# Crystals of two elements: calculated elastic constant C12 and Debye temperature

For 17 crystals of two elements, the table reports the elastic constant C12 and Debye temperature. All entries come from PBE calculations that we run in CP2K.

```
crystal	structure	C12 (GPa)	elastic Debye temperature (K)
TaV2	cubic Laves	167	280.1
TaC	zinc blende	175	377.1
ZrAl3	Cu3Au type	64	507.6
Si2Sn	I-4m2	21	379.4
WGe2	I4/mmm	116	438.8
WMo3	P4/mmm	214	427.9
CdS	rock salt	48	295.4
InAs	wurtzite	36	227.3
ScZr3	Cu3Au type	67	280.8
LuGa3	Cu3Au type	44	257.3
InAs	rock salt	28	224.5
AlPd	CsCl type	137	354.4
MgZr3	Cu3Au type	61	319.3
ZnO	P4_2/mnm	93	370.1
SrS	rock salt	19	331.9
CaH2	fluorite	18	595.9
ScIn3	Cu3Au type	41	204.1
```

The entries do not reveal a consistent dependence of the Debye temperature on the elastic constant C12. Of all entries, CaH2 shows the highest Debye temperature, at 595.9 K, while ScIn3 shows the lowest Debye temperature, at 204.1 K.